This table collects elastic constant C13, elastic constant C33 and minimum direct gap for 11 crystals of three elements, all obtained from HSE06 calculations in the unnamed code.

| crystal | C13 (GPa) | C33 (GPa) | minimum direct gap (eV) |
|---|---|---|---|
| Al2CdTe4 (P-42m) | 21.1 | 43.6 | 2.3 |
| Al2HgTe4 (P-42m) | 21.6 | 44.6 | 1.6 |
| MgHgTe2 (I-42d) | 32.9 | 51.1 | 1.6 |
| MgCdSe2 (P-4m2) | 42.8 | 60.9 | 2.4 |
| AlGaSe5 (I-4) | 10.8 | 90.0 | 2.5 |
| ScAgS2 (P3m1) | 51.1 | 119.9 | 3.1 |
| CaPbO3 (R-3) | 72.5 | 155.8 | 3.2 |
| AlAgS2 (P3m1) | 47.6 | 183.2 | 2.9 |
| MgHfN2 (P3m1) | 74.7 | 379.1 | 4.4 |
| ScAuO2 (R-3m) | 107.9 | 383.1 | 3.0 |
| GaIn4N5 (R-3m) | 99.8 | 404.5 | 1.4 |

Sorting by elastic constant C13 shows a tendency: a higher elastic constant C13 is usually paired with a higher elastic constant C33. One exception is Al2HgTe4 against AlGaSe5: Al2HgTe4 has the higher elastic constant C13 (21.6 GPa against 10.8 GPa), yet its elastic constant C33 is lower (44.6 GPa against 90.0 GPa).